Calculation of distance to the site's neighbours and change in volume per atom for point defects in crystals that contain aluminium

Listed below are the distance to the site's neighbours and change in volume per atom of 15 point defects in crystals that contain aluminium. All values were calculated at the PBEsol level, with GPAW used throughout.

```
crystal,crystal structure,defect,mean distance to neighbours (Å),change in volume (%)
V3Al3N8,R3,6.25% C,1.830,0.0
AlN,rock salt,"S-doped, cell of 32 atoms",2.236,6.2
Al2PN,P3m1,11.1% Si,2.351,0.0
Ga3AlAs4,Pmm2,8.33% Si,2.405,0.2
Al5GaAs6,P3m1,"Si-doped, cell of 48 atoms",2.409,-0.1
Al2InAs3,C222,"P-doped, cell of 24 atoms",2.441,-0.9
GaAlAs2,P3m1,16.7% Ge,2.466,0.9
Al4In4Sb3As5,Cm,25% Si,2.469,-0.6
BaAlSi,P-6m2,25% Ga,2.513,2.1
Al2SbAs,P-4m2,25% Sn,2.628,0.2
TiAl4Cu,I4/mmm,6.25% Ge,2.655,-0.7
Al5Ni,C2/m,"20% Ge, +4.5% biaxial strain in the (001) plane",2.824,0.3
Al4Cu,I4/mmm,"Si-doped, cell of 25 atoms",2.824,-0.6
ZrMn4Al8,I4/mmm,6.25% Ga,2.835,0.0
Al6Ag,C2/m,"Mg-doped, cell of 28 atoms",2.885,0.7
```

The distance to the site's neighbours and the change in volume per atom appear to be unrelated within this set.